We calculated the density of states near the Fermi level and formation energy for 8 crystals of space group C2/m, using r2SCAN in GPAW, and collected the results in the table that follows. Keep in mind that the mean atomic mass is fixed by the formula and isn't calculated.

```
crystal    mean atomic mass (u)  DOS within 0.2 eV of the Fermi level (states/eV per atom)  formation energy (eV/atom)
TiTa2NbC4                    69                                                       0.31                      −0.839
Ta3V2C5                      70                                                       0.46                      −0.633
Hf4ZnPt                     162                                                       0.59                      −0.506
Ag3BiTe4                    130                                                       0.37                      −0.094
Cu5Pt                        85                                                       0.30                      −0.081
In3Cu2                       94                                                       0.34                       0.111
Si3Pb2                      100                                                       0.06                       0.281
GeSiC2                       31                                                       0.23                       0.515
```

If you sort by formation energy, the densities of states near the Fermi level tend to drop as you go, so a higher formation energy mostly goes with a lower density of states near the Fermi level. An exception is Hf4ZnPt: its formation energy is higher than that of TiTa2NbC4 (−0.506 eV/atom against −0.839 eV/atom), yet its density of states near the Fermi level is higher (0.59 states/eV per atom against 0.31 states/eV per atom). Of all the crystals here, the density of states near the Fermi level is highest for Hf4ZnPt (0.59 states/eV per atom) and lowest for Si3Pb2 (0.06 states/eV per atom).